For 7 lithium vacancies, the table gives the maximum shift of a host atom, outward shift of the neighbours and density of states near the Fermi level as calculated with r2SCAN using GPAW.

| crystal | crystal structure | defect | max. shift of a host atom (Å) | mean outward shift of neighbours (Å) | DOS within 0.4 eV of the Fermi level (states/eV per atom) |
|---|---|---|---|---|---|
| LiPd2Ge | Heusler | Li vacancy, cell of 31 atoms | 0.05 | -0.05 | 0.46 |
| Li2AlAg | F-43m | Li vacancy (next to 4 Ag and 4 Li), cell of 31 atoms | 0.23 | -0.12 | 0.32 |
| Li3In | I4/mmm | Li vacancy (site 1 of 2), cell of 31 atoms | 0.14 | -0.05 | 0.37 |
| Li3Pb | Fm-3m | Li vacancy (next to 8 Li), cell of 31 atoms | 0.13 | -0.13 | 0.34 |
| Li | bcc | Li vacancy, cell of 31 atoms | 0.19 | -0.19 | 0.44 |
| Li2GaRh | F-43m | Li vacancy (next to 4 Ga and 4 Li), cell of 31 atoms | 0.21 | -0.15 | 0.32 |
| Li2Si | R-3m | Li vacancy (11-fold site), cell of 23 atoms | 0.34 | -0.07 | 0.17 |

The highest density of states near the Fermi level is found for the Li vacancy in LiPd2Ge and the lowest for the Li vacancy in Li2Si, with 0.46 states/eV per atom and 0.17 states/eV per atom. In most cases, a crystal with a larger maximum shift of a host atom has a lower density of states near the Fermi level. Compared with the Li vacancy in Li3Pb, the Li vacancy in Li has the larger maximum shift of a host atom (0.19 Å against 0.13 Å) and still the higher density of states near the Fermi level (0.44 states/eV per atom against 0.34 states/eV per atom).